Below are the formation energy and maximum atomic spin moment of 14 crystals that contain oxygen. They come from PBE+U calculations in VASP.

```
crystal             formation energy (eV/atom)  max. spin moment of an atom (μB)
Ca4V2O9 (P6_3/m)                        −3.018                               0.0
LaV4Ag3O12 (C2/m)                       −2.079                               1.0
Li5V8O16 (P-1)                          −2.463                               1.9
Na2V2B2O7 (P-31c)                       −2.489                               1.9
V2Rh4O9 (Pbam)                          −1.345                               1.9
Co2BiNO6 (Cmcm)                         −1.003                               2.7
Sr3Nb2CrO9 (P-3m1)                      −3.121                               2.8
BaCr2B2O7 (C2)                          −2.581                               2.8
Sr3LaCr2O8 (Amm2)                       −2.981                               2.9
NaCr3O2F6 (P2_1/c)                      −2.826                               2.9
Be2CoO3F (R-3c)                         −2.408                               3.0
K2FeAg3O4 (Ibam)                        −0.910                               4.1
SrFe2P4O14 (P-1)                        −2.642                               4.4
MnPtO3 (R-3)                            −1.408                               4.6
```

We find no clear link between formation energy and maximum atomic spin moment in these crystals. The 4 crystals that contain chromium have a mean formation energy of −2.877 eV/atom. The others have a mean of −1.976 eV/atom. Ca4V2O9 and Sr3LaCr2O8 have nearly the same formation energy, −3.018 eV/atom and −2.981 eV/atom. Their maximum atomic spin moments differ clearly: 0.0 μB and 2.9 μB. The highest formation energy in the table belongs to K2FeAg3O4 (−0.910 eV/atom). The lowest formation energy belongs to Sr3Nb2CrO9 (−3.121 eV/atom).